Calculations with r2SCAN, run in the unnamed code, supply the surface energy, density of states near the Fermi level, work function and mean nearest-neighbour distance of the 17 films that contain tungsten in the table.

```
crystal       crystal structure    film  surface energy (J/m²)  DOS within 0.2 eV of the Fermi level (states/eV per atom)  work function (eV)  mean nearest-neighbour distance (Å)
WP2(010)                 Cmc2_1  22.3 Å                   1.54                                                        0.2                4.94                               2.2724
ThWB4(010)                 Cmmm  14.4 Å                   2.33                                                        0.3                3.07                               2.0490
WO2(100)                 rutile   7.5 Å                   1.88                                                        0.4                6.11                               1.9341
WGe2(100)                I4/mmm  11.6 Å                   2.06                                                        0.5                4.88                               2.6439
W2C(010)                   Pbcn   9.1 Å                   3.23                                                        0.5                4.41                               2.0756
TiWPC(11-20)                R3m   4.7 Å                   2.02                                                        0.5                4.41                               2.1885
ScWO4(010)                 Cmmm   3.5 Å                   1.03                                                        0.5                3.56                               1.9727
WMoN2(11-20)               P3m1   8.7 Å                   1.29                                                        0.5                4.12                               1.9842
WMoN(110)                  P2/m   9.9 Å                   2.47                                                        0.5                4.05                               2.1024
WSiGe(100)                 I4mm   9.8 Å                   2.46                                                        0.5                4.88                               2.5914
Ir3W(10-10)            P6_3/mmc   9.5 Å                   3.14                                                        0.6                5.09                               2.6616
HfWN2(11-20)              P-6m2   4.4 Å                   2.80                                                        0.8                4.09                               2.0906
W3Mo2(010)                 Fmmm   4.5 Å                   3.17                                                        0.9                4.60                               2.5827
TaWMo2(010)                Cmm2   6.8 Å                   3.15                                                        0.9                4.77                               2.7105
Nb5W2(100)               I4/mmm   8.0 Å                   2.96                                                        0.9                3.75                               2.7045
Pt3W(100)                I4/mmm   5.9 Å                   2.62                                                        0.9                5.33                               2.6831
NbW2Mo3(100)               C2/m   4.7 Å                   4.08                                                        1.2                4.00                               2.6020
```

ScWO4(010) has the lowest surface energy of the set and NbW2Mo3(100) the highest, with 1.03 J/m² and 4.08 J/m². Crystals with a higher surface energy tend to have a higher density of states near the Fermi level as well. One exception involves W2C(010) and Pt3W(100). Although W2C(010) has the higher surface energy, with 3.23 J/m² against 2.62 J/m², its density of states near the Fermi level of 0.5 states/eV per atom is lower than that of Pt3W(100), 0.9 states/eV per atom.